For 11 crystals of space group Fmm2 that contain sulfur I calculated the lattice parameter c, lattice parameter b and volume per atom with LDA, using SIESTA 5.4.2, and collected the results in the table below.

| crystal | c (Å) | b (Å) | volume per atom (Å³) |
|---|---|---|---|
| Pb2Se3S | 8.9194 | 8.895 | 25.31 |
| Pb2SeS3 | 8.6575 | 8.664 | 23.54 |
| ZnAu2GeSe2S2 | 11.6335 | 8.122 | 22.33 |
| ZnAg2GeSe2S2 | 11.9688 | 7.889 | 22.31 |
| ZnCu2PbSe2S2 | 11.0778 | 7.911 | 21.62 |
| TiAg4Se2S2 | 10.6319 | 8.647 | 21.39 |
| Zn2AlAgSe2S2 | 10.8931 | 7.940 | 21.28 |
| ZnCu2SnSe2S2 | 11.0543 | 7.821 | 20.87 |
| Li2ZnGeSe2S2 | 11.3353 | 7.717 | 20.53 |
| ZnCu2GeSe2S2 | 10.8171 | 7.696 | 19.66 |
| TiZnCu2Se2S2 | 10.6700 | 7.701 | 19.64 |

- Looking down the columns, crystals with a larger lattice parameter b usually also show a larger volume per atom.
- Compare TiAg4Se2S2 with ZnAg2GeSe2S2. Although TiAg4Se2S2 has the larger lattice parameter b, 8.647 Å against 7.889 Å, its volume per atom of 21.39 Å³ is smaller than that of ZnAg2GeSe2S2, 22.31 Å³.
- In ZnCu2GeSe2S2 19.66 Å³, ZnCu2SnSe2S2 20.87 Å³, ZnCu2PbSe2S2 21.62 Å³, one element is replaced by heavier members of the same group, and each step gives a larger value of the volume per atom.
- Among the 3 crystals that contain lead, the mean volume per atom is 23.49 Å³. The remaining crystals give 21.00 Å³.
- The volume per atom ranges from 19.64 Å³ for TiZnCu2Se2S2 up to 25.31 Å³ for Pb2Se3S.

Keep in mind that volumes from LDA tend to be a little smaller than measured ones, which makes the densities a little too high. These numbers do not show which of the crystals can be made. Some of them have so far only been described on paper.